Crystals of space group R3 and their volume per atom and formation energy

This table holds the volume per atom and formation energy of 10 crystals of space group R3. The numbers come from rSCAN calculations run in VASP 6.6.1.

| crystal | volume per atom (Å³) | formation energy (eV/atom) |
|---|---|---|
| Ag6SbPS6 | 21.96 | -0.19 |
| Ag6BiPS6 | 21.93 | -0.19 |
| Ag6AsPS6 | 21.39 | -0.17 |
| Ru4Si3Pb | 14.60 | -0.23 |
| Ru4Si3Sn | 14.18 | -0.42 |
| Ru4Si3Ge | 13.41 | -0.54 |
| Ru4Si3C | 12.56 | -0.20 |
| Li2BiSbO6 | 11.81 | -1.62 |
| LiTaNbAgO6 | 11.64 | -2.47 |
| LiTa2AgO6 | 11.53 | -2.60 |

Ag6SbPS6 has the largest volume per atom in the table, with 21.96 Å³. LiTa2AgO6 has the smallest volume per atom, with 11.53 Å³. Compare the formation energy and volume per atom columns. Mostly, where the formation energy is higher, the volume per atom is larger too. Take Ru4Si3C and Ru4Si3Sn. The formation energy of Ru4Si3C is higher (-0.20 eV/atom vs. -0.42 eV/atom), but its volume per atom is smaller (12.56 Å³ vs. 14.18 Å³). This goes against the trend.